# Crystals of space group P4/mmm that contain bromine and their effective hole mass and effective electron mass

Below are 8 crystals of space group P4/mmm that contain bromine. The columns give their effective hole mass and effective electron mass. These values come from PBE calculations in GPAW. The mean atomic mass is not a calculated result. It follows from the formula.

| crystal | mean atomic mass (u) | hole mass (mₑ) | electron mass (mₑ) |
|---|---|---|---|
| NaSnBr2F | 64.1 | 0.080 | 0.5 |
| CsRbGe2Br6 | 84.3 | 0.076 | 0.1 |
| Na6IBrO2 | 37.7 | 1.378 | 0.3 |
| LiAgBrCl | 57.5 | 0.569 | 0.3 |
| SrMgBr4 | 71.9 | 0.837 | 0.3 |
| KLiBr2 | 51.5 | 2.506 | 0.4 |
| RbGeIBr2 | 89.0 | 0.060 | 0.1 |
| LiInBr2 | 70.4 | 0.775 | 0.3 |

The largest effective hole mass belongs to KLiBr2, with 2.506 mₑ. The smallest belongs to RbGeIBr2, with 0.060 mₑ. Crystals with a higher mean atomic mass mostly have a smaller effective hole mass. This is a tendency, not a strict rule. Compare SrMgBr4 with NaSnBr2F. The mean atomic mass is higher for SrMgBr4, at 71.9 u against 64.1 u. The effective hole mass of SrMgBr4, 0.837 mₑ, is nevertheless larger than that of NaSnBr2F, 0.080 mₑ. Among the crystals here, 3 contain lithium. For these, the effective hole mass averages 1.283 mₑ. For all others it averages 0.486 mₑ.